# Point defects in crystals that contain sulfur: maximum shift of a host atom, outward shift of the neighbours and density of states near the Fermi level

Below are calculated values of maximum shift of a host atom, outward shift of the neighbours and density of states near the Fermi level for 9 point defects in crystals that contain sulfur. The calculations used r2SCAN+D3(BJ) in the unnamed plane-wave code.

| crystal | crystal structure | defect | max. shift of a host atom (Å) | mean outward shift of neighbours (Å) | DOS within 0.4 eV of the Fermi level (states/eV per atom) |
|---|---|---|---|---|---|
| Ta2PdSe3S3 | Cm | Ta vacancy (next to 3 S and 4 Se), cell of 26 atoms | 0.691 | 0.104 | 0.193 |
| TaWMo2S8 | Imm2 | Mo vacancy, cell of 23 atoms | 0.604 | 0.083 | 0.356 |
| TiTaMo2S8 | Pmm2 | S vacancy (next to 2 Mo and 1 Ti), cell of 23 atoms | 0.487 | 0.161 | 0.391 |
| TaWMoS6 | P3m1 | S-on-W antisite, cell of 36 atoms | 0.157 | 0.057 | 0.334 |
| Ta2W2TeS7 | P3m1 | Te-on-S antisite (site 3 of 7), cell of 36 atoms | 0.154 | 0.131 | 0.427 |
| ZrMoS4 | P-6m2 | Mo-on-Zr antisite, cell of 54 atoms | 0.134 | -0.122 | 0.198 |
| NbWSeS3 | Cm | Nb-on-W antisite (next to 3 S and 3 Se), cell of 24 atoms | 0.074 | 0.039 | 0.459 |
| TaSn2Se4S2 | P3m1 | Se-on-S antisite (next to 3 Sn), cell of 36 atoms | 0.036 | 0.023 | 0.237 |
| HfNb2SnS8 | P3m1 | S vacancy (site 2 of 8), cell of 47 atoms | 0.026 | 0.003 | 0.412 |

The Ta vacancy in Ta2PdSe3S3 has the largest maximum shift of a host atom in the table, at 0.691 Å. The S vacancy in HfNb2SnS8 has the smallest, at 0.026 Å. In this table, the outward shift of the neighbours tends to be larger where the maximum shift of a host atom is larger. Compare the Ta vacancy in Ta2PdSe3S3 with the S vacancy in TiTaMo2S8. The maximum shift of a host atom of the Ta vacancy in Ta2PdSe3S3 is larger, at 0.691 Å versus 0.487 Å. Its outward shift of the neighbours, at 0.104 Å versus 0.161 Å, is smaller all the same. Likewise, the Mo vacancy in TaWMo2S8 has a larger maximum shift of a host atom than the Te-on-S antisite in Ta2W2TeS7, at 0.604 Å compared with 0.154 Å. Its outward shift of the neighbours of 0.083 Å is nevertheless smaller than the 0.131 Å of the Te-on-S antisite in Ta2W2TeS7.